## Table of longitudinal speed of sound, Young's modulus, Poisson's ratio and transverse speed of sound for crystals that contain cadmium

Below are the longitudinal speed of sound, Young's modulus, Poisson's ratio and transverse speed of sound of 14 crystals that contain cadmium. All values were calculated with Stillinger-Weber, using LAMMPS.

| crystal | longitudinal speed of sound (km/s) | Young's modulus (GPa) | Poisson's ratio | transverse speed of sound (km/s) |
|---|---|---|---|---|
| Zn3CdSeS3 (R3m) | 5.4 | 96.59 | 0.3043 | 2.839 |
| Zn2Cd2TeSeS2 (Amm2) | 4.6 | 85.53 | 0.2886 | 2.532 |
| Cd5Se2S3 (I-4m2) | 4.5 | 91.36 | 0.2371 | 2.659 |
| Cd4TeS3 (Cm) | 4.4 | 83.89 | 0.2503 | 2.542 |
| ZnCd2TeSeS (Pmn2_1) | 4.3 | 77.43 | 0.2831 | 2.354 |
| Zn3Cd2TeSe4 (Imm2) | 4.2 | 73.27 | 0.3003 | 2.248 |
| Cd5TeSe3S (Pm) | 4.0 | 74.24 | 0.2625 | 2.285 |
| Zn2Cd2Te3Se (P3m1) | 3.8 | 59.04 | 0.3086 | 1.979 |
| ZnCd3Te3Se (R3m) | 3.7 | 57.56 | 0.3000 | 1.952 |
| ZnCdTe2 (P3m1) | 3.6 | 53.69 | 0.3152 | 1.877 |
| ZnCd2Te3 (Imm2) | 3.5 | 52.21 | 0.3096 | 1.851 |
| Zn3CdHgTe5 (Cc) | 3.4 | 49.88 | 0.3281 | 1.732 |
| Cd2Hg3Te4Se (Cm) | 3.1 | 46.49 | 0.3247 | 1.559 |
| ZnCdHg4Te6 (Cm) | 3.0 | 43.50 | 0.3358 | 1.487 |

The transverse speed of sound and the Young's modulus tend to rise together. Compare Cd4TeS3 with Zn2Cd2TeSeS2: the transverse speed of sound is 2.542 km/s and 2.532 km/s, so Cd4TeS3 has the higher transverse speed of sound. The Young's modulus of Cd4TeS3 (83.89 GPa) is nevertheless lower than that of Zn2Cd2TeSeS2 (85.53 GPa). For the 6 crystals that contain sulfur, the Young's modulus averages 84.84 GPa, compared with 54.45 GPa for all others. Highest value of Young's modulus: Zn3CdSeS3, 96.59 GPa. Lowest value: ZnCdHg4Te6, 43.50 GPa.